Using VASP, we computed the formation energy and volume per atom of 13 crystals that contain aluminium at the PBEsol level. The results are listed in the table.

```
crystal      structure  formation energy (eV/atom)  volume per atom (Å³)
AlCu              P3m1                     -0.0282                13.512
AlGa3Sb2N2        Cmm2                     -0.0616                18.467
Al2In5Sb7          R3m                     -0.0725                33.091
AlIn4As4P         Imm2                     -0.2407                26.448
GaAlAs2             Pm                     -0.3634                22.805
Al4GaAsP4           Cm                     -0.5099                20.865
Al4CoNiPd2        I4mm                     -0.7152                12.897
Zr10AlGaSb6      P-31m                     -0.8233                20.584
AlCo2CuO4         C2/m                     -1.1047                 9.864
Y2Sc2AlN5           Cm                     -1.6949                12.100
AlCuO2          Pna2_1                     -1.9468                10.909
YAl2InO6         P-3m1                     -2.8571                11.299
ScTaNbAlO8          P2                     -3.0931                10.811
```

With a formation energy of -0.0282 eV/atom, AlCu stands at the upper end of the range, while ScTaNbAlO8, at -3.0931 eV/atom, marks the lower end. For the majority of entries, a crystal whose formation energy is higher than that of another also has a larger volume per atom. This trend is not without exceptions. AlCu has a higher formation energy than GaAlAs2 (-0.0282 eV/atom against -0.3634 eV/atom), yet its volume per atom is smaller (13.512 Å³ against 22.805 Å³). AlCo2CuO4 and YAl2InO6 provide another counterexample, since AlCo2CuO4 combines the higher formation energy of the two (-1.1047 eV/atom vs. -2.8571 eV/atom) with a volume per atom that is smaller than that of YAl2InO6 (9.864 Å³ vs. 11.299 Å³). Averaged over the 4 crystals that contain oxygen, the formation energy is -2.2504 eV/atom, against -0.5011 eV/atom for the others.